**Surface energy and mean nearest-neighbour distance in a set of films with (001) faces**

Below are surface energy and mean nearest-neighbour distance for 8 films with (001) faces. They come from calculations with SevenNet-l3i5, carried out in SevenNet.

```
crystal       crystal structure    film  surface energy (J/m²)  mean nearest-neighbour distance (Å)
HfTiO4(001)                P2_1   5.0 Å                  2.024                               1.9182
LiGaO2(001)            I4_1/amd   6.4 Å                  1.002                               1.9961
Hf2NbN3(001)               Immm   9.5 Å                  2.190                               2.2069
PdSi(001)                  Pnma   9.3 Å                  1.208                               2.4400
NiPdGe(001)              P4/nmm   6.2 Å                  1.186                               2.5333
TiSi2(001)                 Fddd   8.5 Å                  1.618                               2.5386
ReW2(001)                  Fmmm  19.9 Å                  3.203                               2.6906
Pd3Pt2(001)                Immm  13.9 Å                  1.281                               2.7273
```

Surface energy and mean nearest-neighbour distance do not appear to be connected in any clear way here.